For 8 crystals of space group P-3m1, the densities of states near the Fermi level below were calculated with PBE using GPAW 26.7.0. Before these calculations, each structure was relaxed with rev-vdW-DF2. The formula, not the calculation, gives the mean atomic mass.

| crystal | mean atomic mass (u) | DOS within 0.2 eV of the Fermi level (states/eV per atom) |
|---|---|---|
| Ga2Ge2S5 | 49.4 | 0.094 |
| HfPtSe4 | 114.9 | 0.095 |
| Zr3Te2Se4 | 93.9 | 0.209 |
| Ga2Ge2Te5 | 102.5 | 0.366 |
| HfMo2Se6 | 93.8 | 0.381 |
| ReSnSe4 | 103.5 | 0.445 |
| Ti2Ge2Te5 | 97.7 | 0.714 |
| FeCl2 | 42.2 | 0.856 |

The density of states near the Fermi level is highest for FeCl2 and lowest for Ga2Ge2S5, at 0.856 states/eV per atom and 0.094 states/eV per atom. No clear link between mean atomic mass and density of states near the Fermi level appears here.